For 6 crystals that contain lead, I calculated the volume per atom, transverse speed of sound and Young's modulus with PBE as implemented in VASP 6.6.1. The results are collected in the following table.

| crystal | volume per atom (Å³) | transverse speed of sound (km/s) | Young's modulus (GPa) |
|---|---|---|---|
| BaPbO3 (cubic perovskite) | 16.578 | 2.76 | 148.77 |
| ZrHfPb2O6 (Cm) | 14.831 | 2.55 | 147.62 |
| PbTiO3 (P4mm) | 14.053 | 2.31 | 95.86 |
| Pb4TeSeS2 (P2/m) | 29.821 | 1.88 | 67.96 |
| KPbCl3 (cubic perovskite) | 36.852 | 1.60 | 21.79 |
| CdPbTe2 (R-3m) | 31.937 | 1.53 | 46.26 |

As a rule, though with some exceptions, I find a lower Young's modulus for crystals whose volume per atom is larger. For BaPbO3 and PbTiO3, the trend is reversed: BaPbO3 has the larger volume per atom of the two (16.578 Å³ and 14.053 Å³), but the Young's modulus of BaPbO3 (148.77 GPa) is higher than that of PbTiO3 (95.86 GPa). I note that PBE usually overestimates volumes slightly, which makes the densities slightly too low.